Elastic constant C13 and transverse speed of sound of crystals that contain oxygen

The following table gives calculated elastic constant C13 and transverse speed of sound for 16 crystals that contain oxygen. The calculations used PET-OMat-S and were carried out in UPET 0.3.1. Whether all of these crystals can be made is not something these calculations show, and a few exist only on paper.

```
crystal    structure  C13 (GPa)  transverse speed of sound (km/s)
MgCdCu2O4       P3m1       88.4                             2.203
LaClO         P4/nmm       48.7                             2.443
ErSbO4         I-4m2       98.5                             2.767
ZrFe2PbO6         R3       74.4                             2.812
CaCo2O6        P-31m       63.2                             3.182
Al2RuBiO6         R3       91.8                             3.233
SrYFe2O5      P4/mmm       62.6                             3.257
RuWO4        P-42_1m      167.6                             3.454
SrMnNO2       P4/mmm       63.5                             3.513
TiAl2BiO6         R3       81.2                             3.530
Li2NiCuO4      I-4m2       66.6                             4.005
MgO         wurtzite       85.9                             4.126
LiNbTeO6          R3       77.4                             4.231
MgGeO3           R-3       76.9                             4.359
TiMnAl2O6         R3       99.7                             4.551
MgSiO3           R-3       68.1                             5.674
```

The highest elastic constant C13 in the table belongs to RuWO4, and the lowest elastic constant C13 belongs to LaClO. There is no clear connection here between transverse speed of sound and elastic constant C13. RuWO4 and SrMnNO2 are close in transverse speed of sound, at 3.454 km/s and 3.513 km/s, while their elastic constant C13 differs noticeably: 167.6 GPa for RuWO4, 63.5 GPa for SrMnNO2.